Table of lattice parameter c, maximum zone-centre phonon frequency without LO shift and band gap: crystals of space group P-6m2 that contain oxygen

This table holds calculated lattice parameter c, maximum zone-centre phonon frequency without LO shift and band gap for 6 crystals of space group P-6m2 that contain oxygen. The method was LDA, and the program was the unnamed code.

| crystal | c (Å) | max. phonon at Γ, no LO shift (cm⁻¹) | band gap (eV) |
|---|---|---|---|
| Sc2CdSnO6 | 12.00 | 698 | 0.0 |
| SnSiO4 | 9.32 | 1198 | 2.9 |
| TiSiO4 | 9.01 | 1205 | 4.0 |
| SiCO4 | 7.85 | 1363 | 5.4 |
| AlGaIn2O6 | 11.86 | 737 | 2.0 |
| Al2CdSnO6 | 12.26 | 755 | 0.0 |

The band gap averages 4.1 eV among the 3 crystals that contain silicon and 0.7 eV among the rest. Broadly, band gap falls as lattice parameter c rises. Calculated band gaps at the LDA level are usually smaller than measurements.